Calculated shear modulus and maximum zone-centre phonon frequency without LO shift of crystals of space group P2_1/m that contain oxygen

Below are the shear modulus and maximum zone-centre phonon frequency without LO shift of 7 crystals of space group P2_1/m that contain oxygen. They were calculated, not measured. The method was MACE-MPA-0, and the program was MACE. Unlike the other columns, the mean atomic mass is fixed by the formula.

| crystal | shear modulus (GPa) | mean atomic mass (u) | max. phonon at Γ, no LO shift (cm⁻¹) |
|---|---|---|---|
| LaScO3 | 43.85 | 46.4 | 580.60 |
| Li4H3IO3 | 7.98 | 18.7 | 3619.66 |
| WMoO6 | 81.29 | 47.0 | 981.34 |
| MnCrO4 | 55.51 | 28.5 | 557.92 |
| BaTiAl2O6 | 33.53 | 33.5 | 824.21 |
| BaHfAl2O6 | 27.37 | 46.6 | 882.60 |
| TiVO4 | 24.41 | 27.1 | 945.17 |

No crystal in the table exceeds the shear modulus of WMoO6, which is 81.29 GPa. None falls below that of Li4H3IO3, which is 7.98 GPa. The mean atomic mass and the shear modulus tend to rise together. This holds for most, though not necessarily all, entries.

BaHfAl2O6 does not fit this pattern when set beside MnCrO4. Its mean atomic mass is higher, 46.6 u against 28.5 u. Its shear modulus is lower, 27.37 GPa against 55.51 GPa. LaScO3 and WMoO6 have nearly the same mean atomic mass, 46.4 u and 47.0 u. Their shear moduli differ clearly, 43.85 GPa against 81.29 GPa.